# Calculated volume per atom, minimum optical phonon frequency, density and band gap of crystals of space group C2/m

Calculations with PBEsol in VASP provided the volume per atom, minimum optical phonon frequency, density and band gap of 9 crystals of space group C2/m, which are summarized in the table below.

\begin{tabular}{lrrrr}
\hline
crystal & volume per atom (Å³) & min. optical phonon at Γ (cm⁻¹) & density (g/cm³) & band gap (eV) \\
\hline
K2LaLuTe4 & 35.42 & 53.18 & 5.3 & 1.3 \\
Si & 20.84 & 66.63 & 2.2 & 0.1 \\
Ag5BrCl4 & 20.71 & 32.45 & 6.1 & 0.6 \\
Sr2AgAuO4 & 15.38 & 67.22 & 7.3 & 1.5 \\
InCuF4 & 13.97 & 38.45 & 5.0 & 0.2 \\
Na2HfZnO4 & 11.50 & 107.01 & 6.4 & 2.9 \\
Na2ZnSnO4 & 11.48 & 135.78 & 5.3 & 1.6 \\
Sc2AlIn3N6 & 11.45 & 116.45 & 6.6 & 1.7 \\
Ti5VC6 & 9.68 & 241.17 & 5.2 & 0.0 \\
\hline
\end{tabular}

Among these crystals, Ti5VC6 has the highest minimum optical phonon frequency (241.17 cm⁻¹), while Ag5BrCl4 has the lowest (32.45 cm⁻¹). There is a general tendency for the volume per atom to be smaller in crystals whose minimum optical phonon frequency is higher. An exception is found in K2LaLuTe4 and Ag5BrCl4. The minimum optical phonon frequency is 53.18 cm⁻¹ for K2LaLuTe4 and 32.45 cm⁻¹ for Ag5BrCl4, so K2LaLuTe4 has the higher minimum optical phonon frequency, while its volume per atom, 35.42 Å³, is larger than that of Ag5BrCl4, 20.71 Å³. The same kind of deviation is seen between Si and InCuF4. The minimum optical phonon frequency of Si is higher than that of InCuF4 (66.63 cm⁻¹ and 38.45 cm⁻¹), and yet the volume per atom of Si is larger, at 20.84 Å³ against 13.97 Å³.